The table holds calculated ionisation energy and band gap of 11 sheets that contain sulfur. Method: SCAN. Program: VASP. These calculations start from structures relaxed with another method, PBE+D3(BJ).

| crystal | form | ionisation energy (eV) | band gap (eV) |
|---|---|---|---|
| Sb6Te8S | 2 layers | 4.8 | 0.451 |
| Bi2Sb2Te3S3 | 2 layers | 5.3 | 0.531 |
| MoS2 | 4 layers | 5.5 | 1.054 |
| PtS2 | 4 layers | 5.5 | 0.628 |
| WMoS4 | single layer | 6.0 | 1.892 |
| WS3 | single layer | 6.0 | 1.276 |
| Sb2S3 | single layer | 6.3 | 1.518 |
| HfS2 | 4 layers | 6.6 | 1.342 |
| ZrS2 | 4 layers | 6.6 | 1.188 |
| ZrHf2S6 | 2 layers | 6.7 | 1.379 |
| SnS2 | 4 layers | 6.9 | 1.534 |

The band gap is largest for WMoS4 (1.892 eV) and smallest for Sb6Te8S (0.451 eV). Where the band gap is larger, the ionisation energy is mostly higher too. Compare WMoS4 and HfS2. For WMoS4, the band gap is 1.892 eV, for HfS2 it is 1.342 eV. So the band gap of WMoS4 is larger. But the ionisation energy of WMoS4, 6.0 eV, is lower than that of HfS2, 6.6 eV.